Here are 16 films that contain carbon with their work function, mean nearest-neighbour distance and surface energy. Every value comes from an LDA calculation run in CP2K 2026.2.

| crystal | crystal structure | film | work function (eV) | mean nearest-neighbour distance (Å) | surface energy (J/m²) |
|---|---|---|---|---|---|
| MoC(11-20) | WC type | 10.2 Å | 4.66 | 2.116 | 4.041 |
| SiC(10-10) | NiAs type | 9.9 Å | 6.14 | 1.969 | 3.646 |
| Ti4CN3(010) | C2/m | 6.0 Å | 3.82 | 1.983 | 3.581 |
| ZrTiMo2C4(010) | C2/m | 7.7 Å | 4.12 | 2.065 | 3.447 |
| Ti2CO(11-20) | R-3m | 7.5 Å | 3.42 | 2.019 | 3.205 |
| RbC8(10-10) | P6/mmm | 8.6 Å | 3.37 | 1.583 | 3.169 |
| Ti2C(001) | Fd-3m | 6.4 Å | 3.95 | 2.047 | 2.357 |
| V2CN(110) | P4/mmm | 10.3 Å | 4.58 | 1.974 | 1.599 |
| ZrAlC2(110) | P4/mmm | 9.1 Å | 4.48 | 2.146 | 1.378 |
| Al2CS(11-20) | R3m | 8.5 Å | 3.95 | 1.941 | 1.299 |
| CdCN2(10-10) | R-3m | 4.1 Å | 5.45 | 1.467 | 1.079 |
| LaC2(001) | I4/mmm | 19.6 Å | 4.37 | 1.705 | 1.054 |
| Si2Ge2SnC(100) | Imm2 | 5.4 Å | 4.86 | 2.141 | 0.918 |
| SnC(11-20) | R-3m | 3.5 Å | 4.05 | 1.750 | 0.893 |
| Si3Ge2C(11-20) | P3m1 | 7.2 Å | 4.71 | 2.112 | 0.885 |
| SiGe2C(11-20) | P3m1 | 8.8 Å | 4.59 | 2.039 | 0.843 |

- Whatever the surface energy, the work function seems to go its own way in this table.
- Among the 4 crystals that contain silicon, the mean work function is 5.08 eV. The remaining crystals average 4.19 eV.
- With 3.646 J/m² and 3.581 J/m², SiC(10-10) and Ti4CN3(010) are almost twins in surface energy. Their work function is another matter: 6.14 eV for SiC(10-10), 3.82 eV for Ti4CN3(010).